This table holds formation energy and band gap for 9 crystals of space group Fmm2. The values come from rev-vdW-DF2 calculations in Quantum ESPRESSO 7.5. Mean atomic masses are taken from the formula and were not calculated.

```
crystal  formation energy (eV/atom)  mean atomic mass (u)  band gap (eV)
BN                           −1.363                  12.4           3.39
B8AsN7                       −0.761                  16.2           1.78
Pb8SeS7                      −0.616                 122.6           1.03
Sn8SeS7                      −0.572                  78.3           0.40
B8SbN7                       −0.423                  19.1           0.69
B2SbN3                       −0.187                  30.9           0.00
AlB2P3                        0.120                  23.6           0.00
AlB2As3                       0.432                  45.6           0.00
AlB2Sb3                       0.787                  69.0           0.00
```

The 3 crystals that contain aluminium have a mean band gap of 0.00 eV, the others one of 1.22 eV. Where the band gap is larger, the formation energy is mostly lower. One exception: B8SbN7 has a larger band gap than Sn8SeS7 (0.69 eV against 0.40 eV), while its formation energy is higher (−0.423 eV/atom against −0.572 eV/atom).